Calculated values of the density and band gap are reported here for 9 crystals of space group P1. All calculations used r2SCAN as implemented in VASP 6.6.1.

| crystal | density (g/cm³) | band gap (eV) |
|---|---|---|
| Ga2AsP | 4.7 | 1.50 |
| LaAgS2 | 5.5 | 2.52 |
| Ga3AlN4 | 5.4 | 2.62 |
| Al2InN3 | 4.9 | 2.66 |
| Cs7Pb7BiBr24 | 4.6 | 2.86 |
| ScAl3N4 | 3.4 | 3.97 |
| H4CO | 0.8 | 5.51 |
| HfSi7O16 | 2.6 | 6.32 |
| H3F2 | 1.2 | 9.38 |

Crystals with a higher density tend to have a smaller band gap. The tendency does not hold for Ga3AlN4 compared with Ga2AsP. Although the density of Ga3AlN4 is higher, 5.4 g/cm³ as opposed to 4.7 g/cm³, its band gap of 2.62 eV is larger than the 1.50 eV of Ga2AsP.